Here are 7 single layers, each with its band gap and ionisation energy. The numbers come from calculations with PBEsol+SOC, run in VASP. The atomic positions and cells come from an earlier relaxation with PBEsol.

```
crystal  band gap (eV)  ionisation energy (eV)
LiBr             5.218                    7.22
CrCl3            1.759                    6.48
AgBr             1.645                    6.21
HfSeS            0.399                    5.61
CuBr             1.560                    5.20
W3Te2S4          1.265                    4.84
WTe2             0.900                    4.48
```

As a rule, the ionisation energy is higher where the band gap is larger. Compare W3Te2S4 with HfSeS. The band gap is 1.265 eV for W3Te2S4 and 0.399 eV for HfSeS. The ionisation energy is 4.84 eV for W3Te2S4 and 5.61 eV for HfSeS. So W3Te2S4 has the larger band gap but the lower ionisation energy.